Crystals of four elements: maximum atomic spin moment and degree of spin polarisation near the Fermi level

This table gives maximum atomic spin moment and degree of spin polarisation near the Fermi level for 11 crystals of four elements. Calculations done in VASP at the SCAN level. Structures were relaxed beforehand with a different method, PBEsol. Mean atomic mass was taken from the chemical formula. No calculation involved.

\begin{tabular}{lrrrr}
\hline
crystal & structure & max. spin moment of an atom (μB) & mean atomic mass (u) & degree of spin polarisation (\%) \\
\hline
InNi3Au3Sn & Pmm2 & 1.0 & 125 & 30.9 \\
MnFe2Ni2Pt3 & Pmm2 & 3.9 & 109 & 37.6 \\
Mn3In2Re3C2 & P-4m2 & 3.3 & 98 & 19.9 \\
MnAu2SnS4 & I-42m & 4.2 & 87 & 23.7 \\
SrHfFe4Ge4 & C2/m & 2.4 & 78 & 21.6 \\
TiTaN2O & Fmmm & 0.9 & 55 & 97.4 \\
Mn6GeSnC2 & P4/mmm & 2.7 & 54 & 26.8 \\
AlCoNiCu & P4mm & 1.8 & 52 & 32.2 \\
Sr2CoWO6 & Fm-3m & 2.7 & 51 & 100.0 \\
KMnCu3S4 & P-43m & 3.0 & 46 & 100.0 \\
Ti2MnCoO6 & R3 & 4.0 & 31 & 100.0 \\
\hline
\end{tabular}

Of these crystals, 3 contain oxygen. Their degrees of spin polarisation near the Fermi level average 99.1 %, against 36.6 % for the others. Trend: higher degree of spin polarisation near the Fermi level, lower mean atomic mass. It holds for most rows, not all. One case that does not fit: InNi3Au3Sn against SrHfFe4Ge4. The degree of spin polarisation near the Fermi level of InNi3Au3Sn is higher (30.9 % against 21.6 %). Its mean atomic mass is higher (125 u against 78 u).